For this table I ran VASP 6.6.1 with LDA on 15 point defects in crystals that contain oxygen and took their outward shift of the neighbours, maximum gap near the Fermi level and defect formation energy from the output.

| crystal | crystal structure | defect | mean outward shift of neighbours (Å) | max. gap near the Fermi level (eV) | defect formation energy (eV) |
|---|---|---|---|---|---|
| LiAlO2 | R-3m | O vacancy, cell of 27 atoms | 0.0 | 4.26 | 7.5 |
| Mg3Zn5O8 | Amm2 | Zn vacancy (site 1 of 3), cell of 31 atoms | 0.2 | 1.66 | 6.1 |
| ZrTiPb2O6 | P4mm | O vacancy (next to 1 Ti), cell of 29 atoms | 0.2 | 1.77 | 5.5 |
| Ga2O3 | R-3c | Ga vacancy, cell of 39 atoms | 0.1 | 2.93 | 9.9 |
| HfSnO4 | P2_1/m | O vacancy (next to 1 Hf and 3 Sn), cell of 23 atoms | 0.1 | 1.80 | 4.8 |
| TaSbO5 | Pm | O vacancy (next to 2 Sb and 1 Ta), cell of 27 atoms | 0.0 | 0.73 | 4.0 |
| Zn3CdO4 | P3m1 | Zn-on-Cd antisite, cell of 32 atoms | -0.2 | 0.28 | -1.2 |
| K2TaNbO6 | P4/mmm | O vacancy (next to 2 Ta), cell of 29 atoms | 0.1 | 1.83 | 6.2 |
| MgSn2O4 | Imma | Mg vacancy, cell of 27 atoms | 0.3 | 0.73 | 4.3 |
| LaYO3 | P3m1 | La vacancy, cell of 29 atoms | 0.3 | 4.05 | 13.2 |
| Ba2CaWO6 | I4/m | Ba vacancy, cell of 29 atoms | 0.1 | 2.87 | 9.5 |
| Al2O3 | C2/m | O vacancy (site 1 of 3), cell of 29 atoms | -0.1 | 3.34 | 1.4 |
| Mg2ZnO3 | P2_1/m | O vacancy (next to 5 Mg and 1 Zn), cell of 23 atoms | 0.0 | 2.15 | 6.7 |
| SnO2 | P4_2/mnm | O vacancy, +3% biaxial strain in the (001) plane, cell of 23 atoms | 0.0 | 1.10 | 4.5 |
| SnSiO4 | P-42_1m | O vacancy (3-fold site), cell of 23 atoms | 0.0 | 1.91 | 4.9 |

Where the defect formation energy is higher, the maximum gap near the Fermi level is mostly larger as well. I'd point out the Zn vacancy in Mg3Zn5O8 and the O vacancy in Al2O3 as a counterexample. The Zn vacancy in Mg3Zn5O8 has a defect formation energy of 6.1 eV and the O vacancy in Al2O3 one of 1.4 eV, while their maximum gaps near the Fermi level are 1.66 eV and 3.34 eV, so the maximum gap near the Fermi level of the Zn vacancy in Mg3Zn5O8 is smaller. Of all the crystals here, the O vacancy in LiAlO2 has the largest maximum gap near the Fermi level, 4.26 eV, and the Zn-on-Cd antisite in Zn3CdO4 the smallest maximum gap near the Fermi level, 0.28 eV.

All defects here are neutral. I computed their energies with atoms exchanged with the pure elements.